# Calculated density and volume per atom for crystals that contain zinc

For 12 crystals that contain zinc, the density and volume per atom were calculated with PBE using VASP, and the table gives the results. The mean atomic mass is not a calculated result but follows from the formula.

```
crystal      structure  density (g/cm³)  volume per atom (Å³)  mean atomic mass (u)
Mg2ZnO3          P-6m2              3.5                  12.6                  27.0
RbZn2           P4/nmm              3.8                  31.3                  72.1
Cu2ZnSnS4          I-4              4.5                  20.5                  54.9
MgZn2O3         Cmc2_1              4.6                  12.3                  33.8
Mg2Zn3Te5          R3m              4.7                  31.4                  88.3
Zn2O3            Fd-3m              5.0                  11.9                  35.8
Zn3O4           P6/mmm              5.3                  11.7                  37.2
SmZn3I2           Cmmm              5.7                  29.2                 100.0
Zn2O       cubic Laves              6.1                  13.3                  48.9
ZnSn2N2         P6/mmm              6.4                  17.3                  66.2
Zn3Bi2            P4mm              8.4                  24.3                 122.8
ZnAu2           I4/mmm             15.1                  16.8                 153.1
```

The volume per atom ranges from 11.7 Å³ for Zn3O4 to 31.4 Å³ for Mg2Zn3Te5. The volume per atom and the mean atomic mass mostly rise together across the table. Compare RbZn2 with ZnAu2: the volume per atom is 31.3 Å³ against 16.8 Å³, while the mean atomic mass is 72.1 u against 153.1 u, so RbZn2 has the lower mean atomic mass despite the larger volume per atom. Split by whether they contain oxygen, the crystals differ in mean volume per atom: 12.4 Å³ for those 5, 24.4 Å³ for the others.